Project table of films with (100) faces with mean nearest-neighbour distance and surface energy

We ran LDA calculations in VASP on 13 films with (100) faces and collected their mean nearest-neighbour distance and surface energy in the table below.

| crystal | crystal structure | film | mean nearest-neighbour distance (Å) | surface energy (J/m²) |
|---|---|---|---|---|
| Ti3MoN2(100) | Imm2 | 8.2 Å | 2.00 | 2.3 |
| Rb2PdTe2(100) | Immm | 5.9 Å | 2.92 | 0.6 |
| PdS2(100) | Pbca | 8.3 Å | 2.13 | 0.9 |
| Zn5TeS4(100) | I-4m2 | 5.8 Å | 2.29 | 0.6 |
| TiTaAl4(100) | P2/m | 18.1 Å | 2.68 | 2.0 |
| PtGe(100) | Pnma | 8.6 Å | 2.46 | 1.7 |
| HfO2(100) | P4_2/nmc | 5.3 Å | 2.07 | 2.1 |
| Ag2PdSn(100) | Pmmn | 9.2 Å | 2.74 | 1.1 |
| Al3AsP2(100) | Imm2 | 7.8 Å | 2.34 | 1.0 |
| SiGeO4(100) | P-42_1m | 8.5 Å | 1.76 | 1.5 |
| Ni5Pd2(100) | C2/m | 4.2 Å | 2.37 | 2.5 |
| WP(100) | Pnma | 14.2 Å | 2.44 | 2.6 |
| Pd4S(100) | P-42_1c | 5.1 Å | 2.26 | 1.4 |

The largest mean nearest-neighbour distance belongs to Rb2PdTe2(100), with 2.92 Å, and the smallest mean nearest-neighbour distance to SiGeO4(100), with 1.76 Å. Do not look for a trend between the surface energy and the mean nearest-neighbour distance here, because the table does not show one.